This entry gives elastic constant C33 and shear modulus for 15 crystals that contain lead. The values come from PET-OMat-S calculations in UPET 0.3.1.

| crystal | structure | C33 (GPa) | shear modulus (GPa) |
|---|---|---|---|
| Si2PbC3 | I-4m2 | 265.5 | 108.25 |
| Ge3Pb | P6_3mc | 86.8 | 23.59 |
| YRu3Pb2 | P6/mmm | 239.5 | 44.09 |
| LaTi2PbO6 | R32 | 258.3 | 31.10 |
| CaMnPb2 | I4/mmm | 38.4 | 8.11 |
| Si3GePb2 | P-6m2 | 91.2 | 20.64 |
| V3Mn3Pb2 | P-6m2 | 234.3 | 50.05 |
| ZrFe2PbO6 | R3 | 177.4 | 53.19 |
| Ge2Pb3C | I-4m2 | 61.3 | 18.26 |
| Ru4Ge3Pb | R3 | 224.8 | 56.02 |
| Pb5Se4S | R-3m | 63.0 | 23.32 |
| GePb3S4 | P4/mmm | 127.6 | 27.21 |
| La5Pb3Br | P6_3/mcm | 54.2 | 25.49 |
| ScNbPb4 | I422 | 95.4 | 25.21 |
| Pb8Te4SeS3 | R-3m | 56.8 | 21.47 |

The elastic constant C33 follows the shear modulus in most cases. A higher shear modulus tends to mean a higher elastic constant C33. Compare La5Pb3Br with Si3GePb2. La5Pb3Br has the higher shear modulus (25.49 GPa against 20.64 GPa), but its elastic constant C33 is lower (54.2 GPa against 91.2 GPa). The highest shear modulus is that of Si2PbC3, at 108.25 GPa. The lowest shear modulus is that of CaMnPb2, at 8.11 GPa.